Computed electron mean free path at 300 K, mean nearest-neighbour distance and product of resistivity and mean free path of crystals of space group Immm

We report the electron mean free path at 300 K, mean nearest-neighbour distance and product of resistivity and mean free path of 9 crystals of space group Immm. All values were computed with r2SCAN in the unnamed code.

| crystal | electron mean free path at 300 K (nm) | mean nearest-neighbour distance (Å) | resistivity × mean free path (×10⁻¹⁶ Ω m²) |
|---|---|---|---|
| Nb2NiSi2 | 13 | 2.415 | 29.37 |
| Rh2Ru | 8 | 2.652 | 5.30 |
| Nb2PtSi2 | 8 | 2.480 | 19.80 |
| PtRu2 | 7 | 2.641 | 6.11 |
| Hf2AlSi2 | 7 | 2.554 | 15.47 |
| Rh2Ir | 7 | 2.673 | 4.42 |
| PtRh2 | 6 | 2.705 | 3.46 |
| Ti2VC3 | 4 | 2.119 | 11.55 |
| PdRh2 | 4 | 2.685 | 4.43 |

In most cases, the crystals with a larger product of resistivity and mean free path have a smaller mean nearest-neighbour distance. An exception appears for Nb2PtSi2 and Ti2VC3. Their products of resistivity and mean free path are 19.80 ×10⁻¹⁶ Ω m² and 11.55 ×10⁻¹⁶ Ω m², so the product of resistivity and mean free path of Nb2PtSi2 is larger. Their mean nearest-neighbour distances are 2.480 Å and 2.119 Å, so the mean nearest-neighbour distance of Nb2PtSi2 is larger. At 2.705 Å, PtRh2 shows the largest mean nearest-neighbour distance of the set. Ti2VC3 shows the smallest, with 2.119 Å.